Data on minimum direct gap, density and mean nearest-neighbour distance for crystals that contain sulfur

This table gives the minimum direct gap, density and mean nearest-neighbour distance of 14 crystals that contain sulfur. Every value was computed with HSE06 using the unnamed plane-wave code.

```
crystal     structure  minimum direct gap (eV)  density (g/cm³)  mean nearest-neighbour distance (Å)
K2GaInS4          I-4                    3.316             2.94                               2.5272
Mg6SeS5         P-62m                    4.231             2.95                               2.5871
Mg2ZnSe2S      Cmc2_1                    3.494             3.50                               2.4299
BaS3          P-42_1m                    2.487             3.86                               2.3572
LiInSeS    I2_12_12_1                    2.927             3.95                               2.4853
GaInAg2S4         I-4                    1.853             4.71                               2.3860
InAg2BS4          I-4                    2.409             4.80                               2.1652
CdSn5S6          C2/m                    0.732             5.12                               2.7369
In2AgAuS4         I-4                    0.908             5.61                               2.4977
Cd6SeS5         P-62m                    1.479             6.01                               2.7167
AgSbSeS           R3m                    1.305             6.26                               2.7878
GaInAu2S4         I-4                    0.676             6.46                               2.3780
CdHg2Se2S      Cmc2_1                    0.587             6.93                               2.5955
PbSeS          P4/mbm                    1.010             6.93                               2.5219
```

At 4.231 eV, the minimum direct gap of Mg6SeS5 is the largest listed. CdHg2Se2S sits at the other end with 0.587 eV. In general, a higher density goes with a smaller minimum direct gap in this table. Consider AgSbSeS and CdSn5S6. Although the density of AgSbSeS is higher (6.26 g/cm³ against 5.12 g/cm³), its minimum direct gap is larger: 1.305 eV against 0.732 eV. Splitting the table, the 3 crystals that contain cadmium average 0.933 eV in minimum direct gap, while the others average 2.238 eV.